This entry collects change in volume per atom, substitution energy and distance to the site's neighbours of 12 tungsten-doped crystals that contain carbon. We calculated everything with PET-OMat-S, using UPET 0.3.1.

<table>
<tr><th>crystal</th><th>crystal structure</th><th>defect</th><th>change in volume (%)</th><th>substitution energy (eV)</th><th>mean distance to neighbours (Å)</th></tr>
<tr><td>SiC</td><td>P6_3mc</td><td>W-doped, cell of 32 atoms</td><td>1.72</td><td>3.77</td><td>1.997</td></tr>
<tr><td>VGaC2</td><td>R3m</td><td>W-doped, cell of 28 atoms</td><td>1.15</td><td>0.14</td><td>1.986</td></tr>
<tr><td>Ti5C2N3</td><td>C2/m</td><td>W-doped, cell of 30 atoms</td><td>0.22</td><td>2.15</td><td>2.160</td></tr>
<tr><td>TiC</td><td>rock salt</td><td>W-doped, cell of 32 atoms</td><td>-0.04</td><td>0.77</td><td>2.156</td></tr>
<tr><td>TiTaNb2C4</td><td>P2/m</td><td>W-doped, cell of 32 atoms</td><td>-0.50</td><td>1.60</td><td>2.197</td></tr>
<tr><td>NbC</td><td>rock salt</td><td>W-doped, cell of 32 atoms</td><td>-0.55</td><td>1.50</td><td>2.215</td></tr>
<tr><td>NbSiC2</td><td>P3m1</td><td>W-doped, cell of 32 atoms</td><td>-0.77</td><td>0.70</td><td>2.027</td></tr>
<tr><td>Hf7TiC4N4</td><td>Pmm2</td><td>W-doped, cell of 32 atoms</td><td>-1.03</td><td>3.31</td><td>2.261</td></tr>
<tr><td>Zr2Hf2CN3</td><td>R-3m</td><td>W-doped, cell of 32 atoms</td><td>-1.15</td><td>3.73</td><td>2.277</td></tr>
<tr><td>Zr2TaC2N</td><td>I4/mmm</td><td>W-doped, cell of 30 atoms</td><td>-1.40</td><td>2.19</td><td>2.245</td></tr>
<tr><td>ZrC</td><td>rock salt</td><td>W-doped, cell of 32 atoms</td><td>-1.67</td><td>1.64</td><td>2.252</td></tr>
<tr><td>ZrHfC</td><td>Pmn2_1</td><td>W-doped, cell of 24 atoms</td><td>-1.91</td><td>0.67</td><td>2.166</td></tr>
</table>

The change in volume per atom runs from -1.91 % for W-doped ZrHfC up to 1.72 % for W-doped SiC. Change in volume per atom and distance to the site's neighbours tend to move in opposite directions here: where the change in volume per atom is larger, the distance to the site's neighbours is mostly smaller. W-doped Hf7TiC4N4 and W-doped ZrHfC don't fit this. The change in volume per atom of W-doped Hf7TiC4N4 is larger (-1.03 % vs. -1.91 %), but its distance to the site's neighbours of 2.261 Å is larger than the 2.166 Å of W-doped ZrHfC. The 4 crystals that contain zirconium have a mean change in volume per atom of -1.53 %. For the others the mean is 0.02 %. The defect energies listed are for neutral defects, with the pure elements as the source and sink of atoms.